### Calculated values: effective hole mass and density of crystals of space group Cm

We calculated the effective hole mass and density of 12 crystals of space group Cm with PBE+D3(BJ) in VASP 6.6.1. The table collects the results.

| crystal | hole mass (mₑ) | density (g/cm³) |
|---|---|---|
| Ga2In4Se5S | 0.16 | 5.241 |
| In3TeSeS | 0.22 | 5.284 |
| Ga2InSe2S | 0.23 | 4.898 |
| Al2GaInTeSe3 | 0.29 | 4.619 |
| Hf4Se5S3 | 0.31 | 7.143 |
| As4Se3S3 | 0.36 | 4.837 |
| Ga2InBN4 | 0.42 | 6.087 |
| PtSn2SeS5 | 0.46 | 5.777 |
| Sc2Bi2Te3S3 | 0.49 | 6.088 |
| WMo3S8 | 0.68 | 5.852 |
| W3MoSe4S4 | 0.78 | 8.118 |
| MoTeSe | 1.46 | 7.615 |

Crystals with a higher density tend to have a larger effective hole mass. One exception is Ga2In4Se5S, whose density (5.241 g/cm³) is higher than that of Al2GaInTeSe3 (4.619 g/cm³) while its effective hole mass (0.16 mₑ) is smaller than that of Al2GaInTeSe3 (0.29 mₑ). In the table, the highest density belongs to W3MoSe4S4 (8.118 g/cm³) and the lowest density to Al2GaInTeSe3 (4.619 g/cm³).